We consider 16 crystals that contain cadmium. Their band gap and effective electron mass were computed in SIESTA at the LDA level and are listed below. The crystal structures had been relaxed beforehand with PBEsol. The mean atomic mass is not a result of the calculations. It follows directly from the formula.

| crystal | structure | band gap (eV) | electron mass (mₑ) | mean atomic mass (u) |
|---|---|---|---|---|
| Al2CdS4 | I-4 | 2.829 | 0.257 | 42 |
| Al2CdS4 | spinel | 2.457 | 0.349 | 42 |
| Mg2CdO3 | P-3m1 | 2.019 | 0.274 | 35 |
| Mg4CdO5 | I-4m2 | 1.836 | 0.333 | 29 |
| Al2CdTe4 | I-4 | 1.723 | 0.176 | 97 |
| MgZnCdHgS4 | P3 | 1.147 | 0.134 | 66 |
| MnCdS2 | Cm | 1.091 | 1.237 | 58 |
| Na2Cd3Se2S2 | Cmm2 | 0.979 | 0.126 | 67 |
| CdSnO3 | R-3 | 0.954 | 0.156 | 56 |
| Zn2CdHgS4 | P3m1 | 0.736 | 0.106 | 72 |
| Zn3Cd3SeS5 | P3m1 | 0.650 | 0.117 | 64 |
| CdSnO3 | C2/m | 0.639 | 0.187 | 56 |
| ZnCd2HgS4 | Cm | 0.384 | 0.096 | 77 |
| MgCd3Te2Se2 | P3m1 | 0.343 | 0.084 | 97 |
| Zn2CdHgTe4 | P3m1 | 0.325 | 0.037 | 119 |
| Mg2Cd4Te3S3 | P3m1 | 0.302 | 0.106 | 81 |

On the whole, the band gap is larger where the effective electron mass is larger. This is a tendency, not a law. MnCdS2 is an exception. Its effective electron mass is larger than that of Al2CdS4 (I-4) (1.237 mₑ against 0.257 mₑ). Yet its band gap, 1.091 eV, is smaller than that of Al2CdS4 (I-4), 2.829 eV. The band gap reaches its maximum for Al2CdS4 (I-4) and its minimum for Mg2Cd4Te3S3. The two values are 2.829 eV and 0.302 eV. Consider the 3 crystals that contain aluminium. Their mean band gap is 2.336 eV. The remaining crystals average 0.877 eV.